Crystals of space group P6/mmm: Fermi velocity and density

The following table presents calculated values of the Fermi velocity and density for 11 crystals of space group P6/mmm. The calculations were performed in VASP with MS2.

| crystal | mean Fermi velocity (×10⁵ m/s) | density (g/cm³) |
|---|---|---|
| Hg | 11.246 | 13.9 |
| WB2 | 7.095 | 13.0 |
| TaB2 | 9.062 | 12.4 |
| LaHg2 | 5.480 | 11.7 |
| YHg2 | 6.029 | 11.6 |
| CaHg2 | 6.388 | 9.8 |
| NbGa2 | 4.531 | 8.2 |
| NbB2 | 8.447 | 6.9 |
| YGa2 | 6.650 | 6.2 |
| YSi2 | 7.140 | 4.3 |
| MgB2 | 8.272 | 2.7 |

Among these crystals, the density is highest for Hg (13.9 g/cm³) and lowest for MgB2 (2.7 g/cm³). Within this table, the density and the Fermi velocity show no clear relation to each other. Separating the 4 crystals that contain mercury from the remainder gives mean values of the density of 11.8 g/cm³ and 7.7 g/cm³, respectively.